This table collects calculated values of band gaps for 13 crystals that contain aluminium. The calculations used PBE0@PBE as implemented in GPAW. The crystal structures had been relaxed beforehand with a different method, PBE. The mean atomic mass in the table comes from the chemical formula, not from the calculations.

| crystal | structure | band gap (eV) | mean atomic mass (u) |
|---|---|---|---|
| Al2O3 | C2/m | 7.0 | 20 |
| MgZnAl4O8 | F-43m | 6.9 | 23 |
| YAl3N4 | Cm | 4.3 | 28 |
| AlP | zinc blende | 2.9 | 29 |
| Mg2Al2GaInO8 | Pm | 4.9 | 30 |
| AlB2AsP2 | P3m1 | 1.9 | 31 |
| AlGa2N3 | Cc | 4.2 | 35 |
| ZrAlAg2BO6 | R3m | 3.3 | 40 |
| AlGa2P2N | Cm | 1.8 | 40 |
| Al2InAs2P | Imm2 | 2.7 | 58 |
| AlInSbP | Pmm2 | 1.3 | 74 |
| Al2Te3 | P6_1 | 2.5 | 87 |
| AlGaAg2Te4 | I-4 | 2.0 | 103 |

As a rule, a higher mean atomic mass goes with a smaller band gap, though the rule need not hold for every pair. One exception is Al2InAs2P. Its mean atomic mass of 58 u exceeds the 31 u of AlB2AsP2, but its band gap (2.7 eV) is larger than that of AlB2AsP2 (1.9 eV). A further exception appears when Al2Te3 is compared with AlGa2P2N. Here Al2Te3 shows the higher mean atomic mass (87 u against 40 u). Yet its band gap of 2.5 eV is larger than the 1.8 eV found for AlGa2P2N.